Results: density and mean nearest-neighbour distance of crystals that contain nitrogen

The table below lists the density and mean nearest-neighbour distance of 12 crystals that contain nitrogen, as calculated with SevenNet-l3i5 in SevenNet.

| crystal | density (g/cm³) | mean nearest-neighbour distance (Å) |
|---|---|---|
| Zr5C2N3 (R-3m) | 6.858 | 2.315 |
| Al2GaN3 (P3m1) | 4.172 | 1.917 |
| Al2InN3 (P6_3mc) | 4.722 | 1.937 |
| HfTiV2N4 (P2/m) | 8.229 | 2.109 |
| Ti2WMoCN (Imm2) | 8.873 | 2.076 |
| Ga4PN3 (Pm) | 5.408 | 2.009 |
| SiC2N4 (Pn-3m) | 1.203 | 1.277 |
| ScGaInN3 (I4mm) | 6.469 | 2.138 |
| Y3Sc4N7 (Cm) | 4.968 | 2.287 |
| Al2BN3 (Immm) | 3.990 | 1.878 |
| WMoN (R3m) | 13.345 | 2.140 |
| YSc2In2N5 (I4/mmm) | 6.162 | 2.298 |

The densities range from 1.203 g/cm³ for SiC2N4 to 13.345 g/cm³ for WMoN. A broad positive relation between density and mean nearest-neighbour distance is observed: a higher density mostly goes with a larger mean nearest-neighbour distance. A counterexample is Ti2WMoCN, whose density (8.873 g/cm³) is higher than that of Y3Sc4N7 (4.968 g/cm³) but whose mean nearest-neighbour distance (2.076 Å) is smaller than the value for Y3Sc4N7 (2.287 Å). A further exception is found for HfTiV2N4 and YSc2In2N5: HfTiV2N4 has the higher density (8.229 g/cm³ against 6.162 g/cm³), yet its mean nearest-neighbour distance is smaller than that of YSc2In2N5 (2.109 Å against 2.298 Å).